**A table of elastic constant C33, formation energy, elastic constant C13 and density for crystals of space group I-4m2**

We start with a table of 12 crystals of space group I-4m2. Its columns show the elastic constant C33, formation energy, elastic constant C13 and density, each calculated with UPET 0.3.1 at the PET-MAD-S 1.6 level.

| crystal | C33 (GPa) | formation energy (eV/atom) | C13 (GPa) | density (g/cm³) |
|---|---|---|---|---|
| HfBN2Cl | 333 | −1.3849 | 101.23 | 6.189 |
| Si4SnC5 | 333 | −0.0488 | 122.36 | 4.247 |
| SrZnAu5 | 166 | −0.4480 | 65.11 | 13.662 |
| Si5Sn | 123 | 0.0945 | 54.56 | 3.212 |
| LaPdRuSn2 | 119 | −0.5726 | 79.47 | 8.598 |
| AlGa2Sb2N | 100 | 0.0791 | 55.99 | 5.309 |
| AlIn2P3 | 100 | −0.4793 | 53.64 | 4.055 |
| Ge4Sn | 87 | 0.0334 | 38.81 | 5.354 |
| In5Sb4As | 64 | −0.2548 | 36.35 | 5.621 |
| TlAuTe2 | 49 | −0.0333 | 31.30 | 8.812 |
| Mg3Hg2Te5 | 46 | −0.7352 | 32.56 | 5.362 |
| MgCuPCl | 45 | −0.5870 | 46.24 | 3.513 |

There is a tendency here: the higher the elastic constant C13, the higher the elastic constant C33. It does not hold for every pair. Compare MgCuPCl with In5Sb4As. Although MgCuPCl has the higher elastic constant C13 of the two (46.24 GPa and 36.35 GPa), its elastic constant C33 of 45 GPa is lower than the 64 GPa of In5Sb4As.